### Calculated band gap, surface energy, electron affinity and ionisation energy for films with (11-20) faces that contain sulfur

Each row of the table is one of 14 films with (11-20) faces that contain sulfur, and the columns give the band gap, surface energy, electron affinity and ionisation energy. All values come from calculations with PBE, run in CP2K.

| crystal | crystal structure | film | band gap (eV) | surface energy (J/m²) | electron affinity (eV) | ionisation energy (eV) |
|---|---|---|---|---|---|---|
| KYS2(11-20) | R-3m | 4.1 Å | 3.0 | 0.503 | 2.366 | 5.4 |
| Zn2SeS(11-20) | R3m | 4.0 Å | 2.6 | 0.261 | 3.381 | 6.0 |
| Zn5Se2S3(11-20) | R3m | 7.9 Å | 2.3 | 0.318 | 3.737 | 6.0 |
| Ba2SO(11-20) | P3m1 | 9.2 Å | 2.1 | 0.191 | 1.627 | 3.8 |
| SrCaTeS(11-20) | R3m | 8.8 Å | 2.0 | 0.615 | 2.352 | 4.3 |
| ScTlS2(11-20) | P6_3/mmc | 7.6 Å | 1.8 | 0.466 | 2.933 | 4.8 |
| Cd5SeS4(11-20) | R3m | 6.3 Å | 1.7 | 0.368 | 4.050 | 5.8 |
| ZnAlInS4(11-20) | R3m | 4.0 Å | 1.6 | 0.247 | 4.133 | 5.8 |
| Pb5TeS4(11-20) | R-3m | 4.3 Å | 1.6 | 0.183 | 3.141 | 4.8 |
| CdHgTeS(11-20) | R3m | 4.5 Å | 1.6 | 0.101 | 3.918 | 5.5 |
| SnPbSeS(11-20) | R3m | 4.3 Å | 1.4 | 0.158 | 3.336 | 4.8 |
| Ga2S3(11-20) | R-3c | 12.4 Å | 1.2 | 0.105 | 5.120 | 6.3 |
| CdHgS2(11-20) | R3m | 8.4 Å | 1.2 | 0.252 | 4.646 | 5.8 |
| SnPbTeS(11-20) | R3m | 8.8 Å | 1.0 | 0.197 | 3.578 | 4.5 |

The ionisation energy and the electron affinity tend to go together in this table: a higher ionisation energy usually comes with a larger electron affinity. KYS2(11-20) and SnPbTeS(11-20) go against this tendency. The ionisation energy of KYS2(11-20) (5.4 eV) is higher than that of SnPbTeS(11-20) (4.5 eV), yet its electron affinity (2.366 eV) is smaller than the electron affinity of SnPbTeS(11-20) (3.578 eV).

Zn2SeS(11-20) and CdHgTeS(11-20) also go against the tendency. Of the two, Zn2SeS(11-20) has the higher ionisation energy (6.0 eV versus 5.5 eV), and still its electron affinity is smaller, with 3.381 eV for Zn2SeS(11-20) against 3.918 eV for CdHgTeS(11-20). The ionisation energy ranges from 3.8 eV for Ba2SO(11-20) to 6.3 eV for Ga2S3(11-20). The ionisation energy hardly separates KYS2(11-20) (5.4 eV) from CdHgTeS(11-20) (5.5 eV), whereas the electron affinity does: 2.366 eV for KYS2(11-20) and 3.918 eV for CdHgTeS(11-20). If the table is split into the 3 crystals that contain zinc and the rest, the mean ionisation energy is 5.9 eV for the first group and 5.1 eV for the second.